Density of states near the Fermi level and mean nearest-neighbour distance for a set of crystals that contain niobium

The following 16 crystals that contain niobium are listed with their density of states near the Fermi level and mean nearest-neighbour distance, as calculated with HSE06 in the unnamed program.

```
crystal            DOS within 0.2 eV of the Fermi level (states/eV per atom)  mean nearest-neighbour distance (Å)
Zr3NbC4 (Cmmm)                                                         0.169                               2.2891
NbCu2 (Immm)                                                           0.298                               2.6165
TaNbW2 (Heusler)                                                       0.670                               2.7867
Hf3NbN4 (Pmmm)                                                         0.281                               2.2181
Nb2PtSi2 (Immm)                                                        0.274                               2.4724
Nb2Fe3Mo (R-3m)                                                        0.776                               2.4859
TiNbCN (P4mm)                                                          0.347                               2.1359
Ta2NbCN2 (Pm)                                                          0.166                               2.0817
Nb2Pd (P4/nmm)                                                         0.633                               2.7381
NbRuMo2 (F-43m)                                                        0.711                               2.7149
Nb3In (P4/mmm)                                                         0.433                               2.8610
Nb2VNi (Ama2)                                                          0.700                               2.5135
Nb3Mo (Fm-3m)                                                          0.936                               2.8082
ZrNb2CN2 (I4/mmm)                                                      0.335                               2.1904
NbB (Cmcm)                                                             0.209                               2.1392
NbMoSi (Fmmm)                                                          0.641                               2.5610
```

Among these crystals, the density of states near the Fermi level is highest for Nb3Mo and lowest for Ta2NbCN2, at 0.936 states/eV per atom and 0.166 states/eV per atom respectively. On the whole, the density of states near the Fermi level and the mean nearest-neighbour distance rise together: where the density of states near the Fermi level is higher, the mean nearest-neighbour distance is mostly larger too. The trend does not hold everywhere. Compared with Nb3In, Nb2Fe3Mo has a higher density of states near the Fermi level (0.776 states/eV per atom against 0.433 states/eV per atom), but its mean nearest-neighbour distance is smaller (2.4859 Å against 2.8610 Å). TiNbCN is another exception: it has the higher density of states near the Fermi level (0.347 states/eV per atom against 0.169 states/eV per atom for Zr3NbC4), yet its mean nearest-neighbour distance is smaller, at 2.1359 Å compared with 2.2891 Å. The 4 crystals that contain molybdenum have a mean density of states near the Fermi level of 0.766 states/eV per atom, compared with 0.376 states/eV per atom for the others.